What follows is a table of 16 films that contain oxygen with their electron affinity, ionisation energy and band gap, each value calculated with LAK in VASP. Before these calculations, the structures were relaxed with r2SCAN.

| crystal | crystal structure | film | electron affinity (eV) | ionisation energy (eV) | band gap (eV) |
|---|---|---|---|---|---|
| TiGeO4(010) | Cmmm | 6.5 Å | 5.895 | 8.27 | 2.374 |
| AlAgO2(010) | Pna2_1 | 3.4 Å | 4.397 | 6.33 | 1.936 |
| BaO2(001) | I4/mmm | 13.5 Å | 1.772 | 4.70 | 2.927 |
| Hf2N2O(001) | C2/c | 4.8 Å | 2.232 | 2.78 | 0.545 |
| Ta2O5(010) | Cmmm | 13.1 Å | 4.320 | 5.90 | 1.584 |
| GeO2(100) | rutile | 11.1 Å | 5.821 | 8.89 | 3.074 |
| HfSnO4(110) | I4_1md | 4.8 Å | 5.207 | 8.17 | 2.959 |
| HfO2(010) | P2_1/c | 10.3 Å | 1.868 | 3.91 | 2.046 |
| NaNO2(010) | Imm2 | 13.6 Å | 4.341 | 6.68 | 2.337 |
| Ge2SnO6(001) | C2/c | 5.3 Å | 5.448 | 7.27 | 1.822 |
| SnO2(001) | Fd-3m | 6.7 Å | 4.849 | 6.52 | 1.676 |
| PbSO3(010) | P2_1/m | 5.4 Å | 2.716 | 6.45 | 3.737 |
| SnSiO4(100) | P-42_1m | 6.8 Å | 5.176 | 8.07 | 2.890 |
| In2O3(0001) | R-3c | 7.3 Å | 4.552 | 6.79 | 2.242 |
| SiO2(0001) | P3_221 | 7.3 Å | 4.480 | 8.80 | 4.317 |
| LiBO2(010) | P2_1/c | 4.4 Å | 1.879 | 7.83 | 5.954 |

The electron affinity follows the ionisation energy fairly well, in the sense that crystals whose ionisation energy is higher mostly have a larger electron affinity too. An example that does not follow the pattern is SiO2(0001), whose ionisation energy of 8.80 eV exceeds the 7.27 eV of Ge2SnO6(001), while the electron affinity of SiO2(0001) (4.480 eV) is smaller than that of Ge2SnO6(001) (5.448 eV).